### Crystals that contain bismuth compared by elastic constant C44 and density

The table below lists the elastic constant C44 and density of 11 crystals that contain bismuth, all calculated with PBEsol in the unnamed code.

```
crystal,structure,C44 (GPa),density (g/cm³)
AuBi,NiAs type,28,13.48
AgPtBi2,P-3m1,29,12.55
IrBi3,Im-3,35,12.04
Lu2BiN,P4/nmm,21,11.21
Nb3Bi,Pm-3n,59,10.82
Pb4Bi2O,I4/mmm,4,10.50
GdBi,rock salt,18,9.74
TlBiS2,P6_3/mmc,25,7.59
Ba2NbBiO6,P4/mmm,42,7.17
CaCdBiF,P4/nmm,17,7.13
LaScFeBiO6,R3,54,7.09
```

Knowing the elastic constant C44 of a crystal here tells us little about its density. The highest elastic constant C44 in the table belongs to Nb3Bi, at 59 GPa, and the lowest to Pb4Bi2O, at 4 GPa.